Table of maximum atomic spin moment and gap between filled and empty levels: point defects in crystals that contain silver

For 8 point defects in crystals that contain silver, the following table gives the maximum atomic spin moment and gap between filled and empty levels. All values were calculated with r2SCAN, using GPAW.

```
crystal,crystal structure,defect,max. spin moment of an atom (μB),gap between filled and empty levels (eV)
CdCuAgSiTe4,I-4,"V-doped, cell of 40 atoms",1.63,0.099
K2AgBi,Cmcm,25% Ge,0.13,0.410
KAgO2,Cmcm,25% Sr,0.21,0.015
NaAgCl2,P3m1,11.1% Cd,0.25,0.114
Cs2InAgF6,Fm-3m,16.7% O,0.43,0.000
AlAgS2,I-42d,"Hg-doped, cell of 32 atoms",0.06,0.000
AlAgSiO4,I-4,"B-doped, cell of 35 atoms",0.14,0.000
InAgSe2,I-42d,"Se-on-Ag antisite, cell of 32 atoms",0.26,0.000
```

Knowing the maximum atomic spin moment of a crystal in this table tells us little about its gap between filled and empty levels.